## Outward shift of the neighbours and maximum atomic spin moment in point defects in crystals that contain oxygen

The following table gives outward shift of the neighbours and maximum atomic spin moment for 18 point defects in crystals that contain oxygen. Each value is a calculated one. The method is PBE, and the program is the unnamed code.

| crystal | crystal structure | defect | mean outward shift of neighbours (Å) | max. spin moment of an atom (μB) |
|---|---|---|---|---|
| NiAgO2 | R-3m | Ag-on-Ni antisite, cell of 28 atoms | 0.22 | 0.62 |
| Li4Nb3Mn3Te2O16 | Cm | Mn-on-Li antisite (site 4 of 4), cell of 28 atoms | -0.01 | 4.00 |
| MgGeO3 | C2/m | Mg vacancy, cell of 29 atoms | 0.15 | 0.42 |
| Ba2BiSbCl2O4 | Amm2 | Cl vacancy (21-fold site), cell of 29 atoms | 0.00 | 0.02 |
| TaAlN2O | Cc | Al vacancy, cell of 39 atoms | 0.24 | 0.56 |
| ScGaCu2O4 | P-3m1 | Cu vacancy, cell of 31 atoms | 0.09 | 0.12 |
| YNiO3 | Pnma | O vacancy (5-fold site), cell of 39 atoms | -0.02 | 1.00 |
| Sr3LiSbO6 | R-3c | Li-on-Sr antisite, cell of 44 atoms | 0.06 | 0.07 |
| ZnCr2O4 | I4_1/amd | Cr vacancy, cell of 27 atoms | 0.18 | 2.32 |
| LiCo2O4 | P2/m | Li vacancy, cell of 27 atoms | 0.04 | 0.52 |
| V2O3 | R-3c | O vacancy, cell of 39 atoms | -0.05 | 1.12 |
| LaYNb2O8 | C2 | Nb vacancy (site 2 of 2), cell of 23 atoms | 0.32 | 0.98 |
| LuYAl2O6 | Imm2 | Al vacancy, cell of 39 atoms | 0.12 | 0.39 |
| Al3GaO6 | Cm | Al vacancy (site 1 of 3), cell of 29 atoms | 0.24 | 0.48 |
| V2Mn2O7 | C2/m | V vacancy, cell of 32 atoms | 0.30 | 3.99 |
| ZrO2 | Pca2_1 | Zr vacancy, cell of 23 atoms | 0.27 | 0.76 |
| FeH4Cl2O2 | C2/m | Fe vacancy, cell of 35 atoms | 0.11 | 3.61 |
| SnSiO4 | P-42_1m | Si vacancy, cell of 23 atoms | 0.15 | 0.49 |

The outward shift of the neighbours and the maximum atomic spin moment appear unrelated in this table. Of all crystals here, the Mn-on-Li antisite in Li4Nb3Mn3Te2O16 has the largest maximum atomic spin moment, with 4.00 μB. At the other end is the Cl vacancy in Ba2BiSbCl2O4, with 0.02 μB.